The table below lists the Young's modulus and volume per atom of 6 crystals that contain oxygen, all calculated with PBEsol in Quantum ESPRESSO.

```
crystal            structure  Young's modulus (GPa)  volume per atom (Å³)
CsBrO3                   R3m                  26.24                 19.66
Zr3HfO8                 C222                 113.37                 14.13
SrSnO3      cubic perovskite                 239.49                 13.40
TaNbIn2O8                 P2                 179.29                 12.02
ScGa2Cu3O6              C2/m                 144.37                 11.44
BeO              zinc blende                 373.02                  6.87
```

Of all the crystals listed, CsBrO3 has the largest volume per atom (19.66 Å³) and BeO the smallest volume per atom (6.87 Å³). A larger volume per atom generally goes with a lower Young's modulus here, although individual crystals may not follow it. One pair that goes against it is SrSnO3 and ScGa2Cu3O6. Although SrSnO3 has the larger volume per atom, 13.40 Å³ compared with 11.44 Å³, its Young's modulus of 239.49 GPa is higher than the 144.37 GPa of ScGa2Cu3O6.